**Results for crystals that contain arsenic: calculated longitudinal speed of sound, minimum optical phonon frequency, elastic constant C12 and elastic constant C44**

Listed below are the longitudinal speed of sound, minimum optical phonon frequency, elastic constant C12 and elastic constant C44 of 15 crystals that contain arsenic, as obtained from calculations at the MACE-MPA-0 level with MACE 0.3.16.

| crystal | structure | longitudinal speed of sound (km/s) | min. optical phonon at Γ (cm⁻¹) | C12 (GPa) | C44 (GPa) |
|---|---|---|---|---|---|
| Ni2SbAs | P-6m2 | 4.77 | 117 | 105 | 53 |
| Nb6As5P | P-62m | 6.27 | 114 | 81 | 140 |
| Nb2BAs | P6_3/mmc | 6.74 | 103 | 103 | 142 |
| Ca4SnAs | I4mm | 4.46 | 66 | 25 | 23 |
| AlGa2SbAs2 | I-4m2 | 4.52 | 64 | 21 | 42 |
| AlGa2As2N | P3m1 | 5.11 | 58 | 55 | 34 |
| Ga2InSbAs2 | I-4m2 | 4.02 | 58 | 20 | 35 |
| AlIn2As3 | I-4m2 | 4.32 | 57 | 27 | 36 |
| In4AsP3 | R-3m | 4.43 | 54 | 52 | 38 |
| Al4SbAsP2 | R3m | 6.17 | 54 | 56 | 31 |
| MnPtAs | P4_2/mmc | 3.98 | 51 | 88 | 24 |
| Al7As3P4 | R3m | 7.00 | 48 | 64 | 35 |
| Na5Sr2As3 | I4/mmm | 3.85 | 33 | 19 | 16 |
| In6As5N | P3m1 | 3.90 | 25 | 49 | 17 |
| Li2PbAsN | P4/mmm | 3.88 | −58 | 58 | 17 |

With a longitudinal speed of sound of 7.00 km/s, Al7As3P4 stands at the top of the set. Na5Sr2As3 stands at the bottom, with 3.85 km/s. The data suggest a general tendency: where the longitudinal speed of sound is higher, the elastic constant C44 is usually higher too. Al4SbAsP2 and In4AsP3 go against this tendency. Al4SbAsP2 has the higher longitudinal speed of sound of the two (6.17 km/s against 4.43 km/s). Yet its elastic constant C44 is lower: 31 GPa against 38 GPa. Of the crystals in the table, 4 contain phosphorus. Their longitudinal speed of sound averages 5.97 km/s, against 4.50 km/s for the others. As is customary, the table reports imaginary phonon frequencies as negative values. A structure with one or more of these is not stable in the form given.